For 14 point defects in crystals that contain sulfur, change in volume per atom and substitution energy were calculated with SevenNet-0+D3(BJ) using SevenNet 0.13.0. The results are listed below.

```
crystal     crystal structure                                                                 defect  change in volume (%)  substitution energy (eV)
WS2                  P6_3/mmc                                             Li-doped, cell of 24 atoms                  1.24                     2.080
ZrSnS4                   P3m1                                             In-doped, cell of 24 atoms                  0.90                     0.175
ZrHf3Se5S3                 Cm                                             Cl-doped, cell of 24 atoms                 -0.41                    -0.800
SnS2                CdI2 type                                             Te-doped, cell of 27 atoms                  0.59                     0.500
Na4SeSO8                 F222                                              N-doped, cell of 28 atoms                  1.36                     4.573
CuInS2                  I-42d                                             Fe-doped, cell of 32 atoms                 -2.44                     0.491
ZrHf2Se4S2                 Cm                                              N-doped, cell of 27 atoms                 -0.12                     0.530
GaS                  P6_3/mmc  Cd-doped, −2.25% biaxial strain in the (0001) plane, cell of 32 atoms                  0.07                     1.192
MgIn4HgS8               F-43m                                             Au-doped, cell of 56 atoms                 -0.77                     0.410
TiSnSeS3                 P3m1   Sb-doped, +1.6% biaxial strain in the (0001) plane, cell of 24 atoms                  1.22                     1.254
HfS2                CdI2 type                                             Te-doped, cell of 27 atoms                  2.34                     1.222
Sb4SeS5                    Cm                                             Sn-doped, cell of 30 atoms                  0.11                    -0.393
W2Se3S                  P-6m2                                             Te-doped, cell of 36 atoms                  1.09                     0.860
TiSnS4                   P3m1                                              V-doped, cell of 24 atoms                 -3.20                    -1.343
```

Crystals with a higher substitution energy mostly have a larger change in volume per atom as well. The tendency does not hold for N-doped ZrHf2Se4S2 and In-doped ZrSnS4. With substitution energy values of 0.530 eV and 0.175 eV, the change in volume per atom of N-doped ZrHf2Se4S2 is smaller: -0.12 % against 0.90 %. The substitution energy of Te-doped SnS2 is 0.500 eV, close to 0.491 eV for Fe-doped CuInS2. Their change in volume per atom values, 0.59 % and -2.44 %, are clearly apart.

Defect energies are given for neutral defects, with atoms exchanged with the pure elements.